We start with a table of 7 crystals of space group P31m that contain sulfur. Its columns show the lattice parameter a, Poisson's ratio and transverse speed of sound, each calculated with MACE at the MACE-MPA-0 level.

\begin{tabular}{lrrr}
\hline
crystal & a (Å) & Poisson's ratio & transverse speed of sound (km/s) \\
\hline
Zn6Te5S & 7.44 & 0.3036 & 2.020 \\
Mg3Cd3SeS5 & 7.21 & 0.3638 & 2.025 \\
Zn6Cd6TeSe2S9 & 7.10 & 0.3333 & 2.073 \\
NaLi2Ga3Se3S3 & 6.36 & 0.3072 & 2.204 \\
MgZn3Cd2S6 & 6.91 & 0.3303 & 2.412 \\
Zn3Be3Te2Se3S & 6.86 & 0.2874 & 2.535 \\
Zn3Be3TeSe3S2 & 6.71 & 0.2823 & 2.763 \\
\hline
\end{tabular}

The largest lattice parameter a in this table is that of Zn6Te5S, 7.44 Å, while the smallest is that of NaLi2Ga3Se3S3, 6.36 Å. The lattice parameter a and the transverse speed of sound tend to move in opposite directions in this table, although not without exception. Compare Zn3Be3Te2Se3S with NaLi2Ga3Se3S3. Although Zn3Be3Te2Se3S has the larger lattice parameter a of the two (6.86 Å and 6.36 Å), its transverse speed of sound of 2.535 km/s is higher than the 2.204 km/s of NaLi2Ga3Se3S3.